## Volume per atom, formation energy and density across crystals that contain antimony

This page collects the calculated volume per atom, formation energy and density of 10 crystals that contain antimony, obtained with PET-OMat-S in UPET. Mean atomic mass is fixed by the formula and is not a result of the calculations. Whether every one of these crystals can actually be made is not settled by such calculations. Some exist only on paper.

```
crystal       structure  volume per atom (Å³)  mean atomic mass (u)  formation energy (eV/atom)  density (g/cm³)
Mg2SbN3          Cmc2_1                 13.92                 35.40                     −0.4238             4.22
GaB2SbN2           P3m1                 11.97                 40.19                      0.3220             5.57
Al2Ga2SbAs2P         P2                 24.46                 62.00                     −0.3311             4.21
V3Al3Bi2Sb           C2                 18.06                 85.94                      0.1621             7.90
BaCa2Sb2         Cmc2_1                 37.11                 92.20                     −1.0328             4.13
AlGaIn2Sb4         Fmm2                 33.17                101.67                     −0.1189             5.09
AlIn3Sb4          Pm-3m                 27.84                107.31                      0.0745             6.40
AlIn5Sb6           P3m1                 35.43                110.97                     −0.1083             5.20
PdSb2              Pa-3                 23.63                116.65                     −0.3264             8.20
InGeSbTe4         I-4m2                 32.23                117.09                     −0.0687             6.03
```

Formation energy and density mostly rise together: a higher formation energy usually means a higher density. Compare GaB2SbN2 and PdSb2: the formation energy of GaB2SbN2 is higher (0.3220 eV/atom against −0.3264 eV/atom), but its density is lower (5.57 g/cm³ against 8.20 g/cm³). Of all entries, PdSb2 has the highest density (8.20 g/cm³) and BaCa2Sb2 the lowest density (4.13 g/cm³).